**Results for sheets that contain selenium: mean nearest-neighbour distance, layer spacing and interlayer binding energy**

Values of mean nearest-neighbour distance, layer spacing and interlayer binding energy were calculated for 9 sheets that contain selenium using SevenNet-l3i5+D3(BJ) in SevenNet and are tabulated here.

| crystal | form | mean nearest-neighbour distance (Å) | layer spacing (Å) | binding energy of the two layers (J/m²) |
|---|---|---|---|---|
| In2TeSe | parallel, Se over Te | 2.76 | 9.5522 | 0.1584 |
| Bi2Se3 | parallel, Se over Se | 2.90 | 10.6730 | 0.2043 |
| Sb2Te2Se | parallel, Se over Te | 2.94 | 11.1205 | 0.2108 |
| Ga2SeS | parallel, Se over S | 2.41 | 8.2610 | 0.2116 |
| Al2SeS | parallel, Se over Al | 2.39 | 8.0083 | 0.2125 |
| Bi2TeSe2 | parallel, Se over Te | 2.95 | 9.8403 | 0.4014 |
| MoSeS | turned 180°, S over Se | 2.45 | 6.5613 | 0.4030 |
| BiSbTe2Se | parallel, Te over Se | 3.01 | 9.9351 | 0.4129 |
| MoSe2 | parallel, Se over a hollow | 2.53 | 6.3654 | 0.5380 |

Of the crystals in the table, BiSbTe2Se has the largest mean nearest-neighbour distance, at 3.01 Å, and Al2SeS has the smallest mean nearest-neighbour distance, at 2.39 Å. As a rule, the layer spacing rises as the mean nearest-neighbour distance rises, although individual crystals deviate. Compare Bi2TeSe2 and Bi2Se3: the mean nearest-neighbour distance is 2.95 Å for Bi2TeSe2 and 2.90 Å for Bi2Se3, so Bi2TeSe2 has the larger mean nearest-neighbour distance. Its layer spacing is nevertheless smaller, at 9.8403 Å against 10.6730 Å.